Calculated formation energy, density and mean nearest-neighbour distance for crystals that contain cobalt

We ran PBEsol calculations in VASP 6.6.1 on 16 crystals that contain cobalt, and the table shows the resulting formation energy, density and mean nearest-neighbour distance.

| crystal | structure | formation energy (eV/atom) | density (g/cm³) | mean nearest-neighbour distance (Å) |
|---|---|---|---|---|
| TiNbAl3Co3 | P-4m2 | −0.277 | 6.247 | 2.61 |
| CoRu7 | Im-3m | 0.614 | 11.863 | 2.59 |
| CoWMo2Si8 | Immm | −0.424 | 7.030 | 2.53 |
| CoNi2PdPt | Pm | 0.030 | 12.776 | 2.53 |
| Co5Ir3 | Fmm2 | 0.016 | 15.152 | 2.52 |
| Co3Ni3CuPt | P-4m2 | 0.015 | 11.390 | 2.47 |
| AlCoNi | P3m1 | −0.141 | 7.019 | 2.46 |
| Co3NiCu4 | C2 | 0.128 | 9.372 | 2.45 |
| Fe3Co4Ni5 | Pmm2 | −0.044 | 9.123 | 2.45 |
| TiTaNb2Co8 | R3m | −0.253 | 10.172 | 2.45 |
| TiCo6SiGe5 | P6mm | −0.406 | 8.230 | 2.41 |
| Co2Pd3Si10 | Immm | −0.419 | 5.546 | 2.34 |
| Co2NiRu2Si10 | Cm | −0.480 | 5.444 | 2.31 |
| Co2NiRuSi8 | C2/m | −0.504 | 5.287 | 2.30 |
| Ca6Ti2ZnCoO12 | R32 | −2.758 | 4.187 | 2.07 |
| La2FeCoO6 | C2/m | −2.452 | 7.358 | 2.01 |

Of all the crystals in the table, TiNbAl3Co3 has the largest mean nearest-neighbour distance at 2.61 Å, while La2FeCoO6 has the smallest at 2.01 Å. Crystals with a larger mean nearest-neighbour distance mostly have a higher formation energy as well, although the trend is not strict. TiNbAl3Co3 and Co3NiCu4 break the pattern: TiNbAl3Co3 has the larger mean nearest-neighbour distance of the two (2.61 Å versus 2.45 Å), and still its formation energy (−0.277 eV/atom) is lower than that of Co3NiCu4 (0.128 eV/atom).

Calculations of this kind do not tell us whether all of these crystals can actually be made, and some of them exist only on paper.